The table holds density and mean nearest-neighbour distance for 12 crystals that contain selenium. The values come from SevenNet-0 calculations run in SevenNet 0.13.0. Caution: not every crystal here is known to be makeable, and some exist only on paper.

```
crystal,structure,density (g/cm³),mean nearest-neighbour distance (Å)
Zn5TeSe4,I-4m2,5.2,2.51
ZnSn2Se3,I4/mmm,5.9,2.66
Al2CdSe4,I-4,4.3,2.46
Pb4SeS3,I4/mmm,7.5,3.01
CuAg2Se3C3N3,Cm,3.4,1.58
Pb2SeS,Pmn2_1,7.6,3.00
CdPbSe2,R3m,5.8,2.75
Pb4Te2SeS,C2/m,7.8,3.12
SnPb2Te2Se,P-3m1,7.3,3.17
MgSe,zinc blende,3.2,2.60
Mg3Se2S,P3m1,2.8,2.53
Co4Se3S5,R3,5.9,2.29
```

Of all entries, SnPb2Te2Se has the largest mean nearest-neighbour distance, at 3.17 Å, and CuAg2Se3C3N3 the smallest, at 1.58 Å. As a rule, a larger mean nearest-neighbour distance goes with a higher density, though not in every case. Compare MgSe with Co4Se3S5: mean nearest-neighbour distance 2.60 Å against 2.29 Å, density 3.2 g/cm³ against 5.9 g/cm³. The mean nearest-neighbour distance of MgSe is larger, yet its density is lower.